The table below lists the band gap and electron affinity of 11 films that contain oxygen. All values were calculated with RPBE in SIESTA 5.4.2. A separate method, PBEsol, was used to relax the crystal structures before these calculations were made.

```
crystal,crystal structure,film,band gap (eV),electron affinity (eV)
TiGeO4(100),Cmmm,9.6 Å,1.10,6.15
HfSnO4(010),P2_1/m,3.5 Å,2.96,4.56
Ga2O3(100),C2/m,6.0 Å,2.35,4.53
AlIn2Cu3O6(100),C2/m,5.1 Å,1.16,4.06
Ti3Zn2O8(0001),R-3m,9.4 Å,2.52,4.02
KBrO4(001),I4_1/a,9.8 Å,3.28,3.89
HfTiO4(100),C2/m,15.1 Å,2.23,3.37
YNbO4(001),P2/c,7.9 Å,3.55,3.25
ZrO2(001),P2_1/c,7.8 Å,3.91,2.80
LiAlO2(001),P4_12_12,14.1 Å,4.06,2.16
Mg5ZnO6(100),C2/m,6.3 Å,3.38,1.33
```

LiAlO2(001) has the largest band gap in the table (4.06 eV), while the smallest band gap belongs to TiGeO4(100) (1.10 eV). In most cases, a crystal with a larger electron affinity has a smaller band gap.

HfSnO4(010) departs from this tendency: its electron affinity is larger than that of HfTiO4(100) (4.56 eV against 3.37 eV), yet its band gap is larger (2.96 eV against 2.23 eV). Likewise, ZrO2(001) does not follow the pattern when it is compared with Mg5ZnO6(100). With 2.80 eV for ZrO2(001) and 1.33 eV for Mg5ZnO6(100), ZrO2(001) has the larger electron affinity, but its band gap is larger (3.91 eV against 3.38 eV). The band gap of AlIn2Cu3O6(100) is 1.16 eV and that of Ti3Zn2O8(0001) is 2.52 eV, a clear difference, even though their electron affinity is nearly the same (4.06 eV and 4.02 eV). If the table is split, the 3 crystals that contain titanium give a mean band gap of 1.95 eV, and the remaining crystals give 3.08 eV.